Elastic constant C11, maximum zone-centre phonon frequency without LO shift, Poisson's ratio and density for a set of crystals that contain zinc

SevenNet-l3i5+D3(BJ) calculations performed in SevenNet 0.13.0 provide the elastic constant C11, maximum zone-centre phonon frequency without LO shift, Poisson's ratio and density of the 14 crystals that contain zinc collected here.

| crystal | structure | C11 (GPa) | max. phonon at Γ, no LO shift (cm⁻¹) | Poisson's ratio | density (g/cm³) |
|---|---|---|---|---|---|
| ZnGeN2 | R3m | 291.3 | 769.7 | 0.3117 | 5.915 |
| HfTiZn2O6 | R3 | 306.9 | 748.3 | 0.3349 | 6.861 |
| ZnAlTlO4 | R3m | 202.9 | 632.4 | 0.3665 | 7.116 |
| ScZnTlO4 | R3m | 205.9 | 581.7 | 0.3611 | 6.682 |
| ZnGaTlO4 | R3m | 198.8 | 580.1 | 0.3690 | 7.613 |
| ZnInTlO4 | R3m | 185.3 | 550.3 | 0.3754 | 7.628 |
| Zn2Al2Se5 | P-3m1 | 87.4 | 455.9 | 0.2995 | 4.816 |
| Zn2PCl | P3m1 | 83.1 | 351.3 | 0.3565 | 3.634 |
| ZnS | P6_3mc | 117.6 | 328.3 | 0.3301 | 4.147 |
| ZnHgSeS | R3m | 74.0 | 273.8 | 0.3855 | 6.481 |
| MgZn2Cd3Te6 | P3m1 | 56.0 | 255.6 | 0.3653 | 5.382 |
| ZnSnSe2 | R3m | 58.4 | 234.8 | 0.3632 | 5.298 |
| ZnHgTeSe | R3m | 71.3 | 200.2 | 0.3698 | 6.834 |
| Zn3In2Te6 | P3m1 | 58.9 | 187.9 | 0.3763 | 5.841 |

Maximum zone-centre phonon frequency without LO shift and elastic constant C11 are positively correlated in this set: crystals whose maximum zone-centre phonon frequency without LO shift is higher mostly have a higher elastic constant C11. One exception concerns MgZn2Cd3Te6 and ZnHgTeSe. The maximum zone-centre phonon frequency without LO shift is higher for MgZn2Cd3Te6 (255.6 cm⁻¹) than for ZnHgTeSe (200.2 cm⁻¹), whereas the elastic constant C11 is lower for MgZn2Cd3Te6 (56.0 GPa) than for ZnHgTeSe (71.3 GPa). The mean elastic constant C11 is 220.0 GPa for the 5 crystals that contain oxygen and 99.8 GPa for all other crystals in the table.